## Table of minimum optical phonon frequency, maximum zone-centre phonon frequency without LO shift and mean nearest-neighbour distance for crystals that contain tin

The values below were calculated, not measured. They cover minimum optical phonon frequency, maximum zone-centre phonon frequency without LO shift and mean nearest-neighbour distance for 13 crystals that contain tin and were obtained with LDA in the unnamed plane-wave code.

| crystal | structure | min. optical phonon at Γ (cm⁻¹) | max. phonon at Γ, no LO shift (cm⁻¹) | mean nearest-neighbour distance (Å) |
|---|---|---|---|---|
| SrTiSnPbO6 | Pmm2 | -70.09 | 799.3 | 2.046 |
| Ti2SnPb3O9 | Cm | -44.86 | 800.8 | 2.014 |
| CaSnF6 | Fm-3m | -26.60 | 636.1 | 1.987 |
| HfSnO4 | F-43m | 15.33 | 975.6 | 1.913 |
| HfCd2SnO6 | C2/m | 27.24 | 763.8 | 2.063 |
| Ca2HfSnO6 | C2/m | 44.13 | 788.0 | 2.090 |
| SiGe2Sn | P3m1 | 47.76 | 355.4 | 2.473 |
| Si2Sn3C | I-4m2 | 58.10 | 470.0 | 2.407 |
| Si3GeSnC3 | P3m1 | 60.39 | 821.2 | 1.944 |
| Si11Sn | R3 | 78.40 | 505.2 | 2.351 |
| Li8SnO6 | P6_3cm | 96.36 | 723.2 | 1.909 |
| YPdSn | half-Heusler | 131.90 | 173.3 | 2.811 |
| SiGe2SnO8 | C2/m | 158.07 | 839.3 | 1.829 |

- In most pairs of crystals, the one with the larger mean nearest-neighbour distance had the lower maximum zone-centre phonon frequency without LO shift.
- Against this tendency, Ti2SnPb3O9 had a larger mean nearest-neighbour distance than Li8SnO6 (2.014 Å and 1.909 Å) but a higher maximum zone-centre phonon frequency without LO shift (800.8 cm⁻¹ and 723.2 cm⁻¹).
- Of the crystals listed, YPdSn had the largest mean nearest-neighbour distance, 2.811 Å, and SiGe2SnO8 the smallest mean nearest-neighbour distance, 1.829 Å.

Imaginary phonon frequencies were listed in the table as negative numbers. Any such entry meant that the structure was not stable as it stood.